Data brief: mean nearest-neighbour distance, minimum direct gap and formation energy of crystals of space group Pm

The table lists the mean nearest-neighbour distance, minimum direct gap and formation energy of 11 crystals of space group Pm, calculated with r2SCAN+D3(BJ) in VASP. Mean atomic masses were taken from the chemical formulas, not from the calculations.

| crystal | mean nearest-neighbour distance (Å) | minimum direct gap (eV) | mean atomic mass (u) | formation energy (eV/atom) |
|---|---|---|---|---|
| ZrHf3Se3S5 | 2.5679 | 1.13 | 85.3 | -1.76 |
| Zr4Se7S | 2.6561 | 0.68 | 79.1 | -1.61 |
| ZrPtSe2S2 | 2.4760 | 0.91 | 84.7 | -1.03 |
| WMoSeS3 | 2.4221 | 1.63 | 75.8 | -0.94 |
| Al8Se7S | 2.4157 | 1.53 | 50.0 | -0.84 |
| WSeS | 2.4458 | 1.36 | 98.3 | -0.79 |
| Ga8Se7S | 2.4251 | 1.46 | 71.4 | -0.69 |
| GaIn3Se2S2 | 2.4923 | 1.07 | 79.5 | -0.69 |
| In8Se7S | 2.6217 | 0.88 | 94.0 | -0.67 |
| PtSnSe3S | 2.4964 | 1.02 | 97.1 | -0.47 |
| Sn4Se7S | 2.6803 | 1.05 | 88.3 | -0.45 |

Where the mean nearest-neighbour distance was larger, the minimum direct gap was usually smaller. ZrHf3Se3S5 (mean nearest-neighbour distance 2.5679 Å, minimum direct gap 1.13 eV) and ZrPtSe2S2 (mean nearest-neighbour distance 2.4760 Å, minimum direct gap 0.91 eV) did not fit: the crystal with the larger mean nearest-neighbour distance had the larger minimum direct gap. Down one group of the periodic table, the minimum direct gap fell steadily: Al8Se7S 1.53 eV, Ga8Se7S 1.46 eV, In8Se7S 0.88 eV. The 3 crystals that contain zirconium had a mean minimum direct gap of 0.91 eV. The others had a mean of 1.25 eV. WMoSeS3 had the largest minimum direct gap, at 1.63 eV, and Zr4Se7S the smallest, at 0.68 eV.